# Computed change in volume per atom, density of states near the Fermi level and substitution energy for a set of silicon-doped crystals that contain molybdenum

Below are 7 silicon-doped crystals that contain molybdenum with their change in volume per atom, density of states near the Fermi level and substitution energy. All values were calculated with PBEsol using VASP.

| crystal | crystal structure | defect | change in volume (%) | DOS within 0.4 eV of the Fermi level (states/eV per atom) | substitution energy (eV) |
|---|---|---|---|---|---|
| TiAl6Mo | P4/mmm | Si-doped, cell of 32 atoms | -0.64 | 0.40 | -0.180 |
| Al10WMo | P312 | Si-doped, cell of 48 atoms | -0.41 | 0.20 | 0.062 |
| TiTaAl12Mo2 | I4/mmm | Si-doped, cell of 32 atoms | -0.19 | 0.37 | 0.361 |
| Al5Mo | P6_322 | Si-doped, cell of 36 atoms | -0.49 | 0.22 | 0.375 |
| Al2Mo3C | P4_132 | Si-doped, cell of 24 atoms | 4.76 | 0.63 | 1.196 |
| TiMoCN | P3m1 | Si-doped, cell of 32 atoms | 3.40 | 0.49 | 2.138 |
| WMoC | I-4m2 | Si-doped, cell of 30 atoms | 3.20 | 0.45 | 3.770 |

Where the substitution energy is higher, the change in volume per atom is mostly larger too. The tendency fails for Si-doped WMoC and Si-doped Al2Mo3C. Although Si-doped WMoC has the higher substitution energy (3.770 eV against 1.196 eV), its change in volume per atom is smaller (3.20 % against 4.76 %). Averaged over the 3 crystals that contain carbon, the change in volume per atom is 3.79 %. For the remaining crystals it is -0.43 %.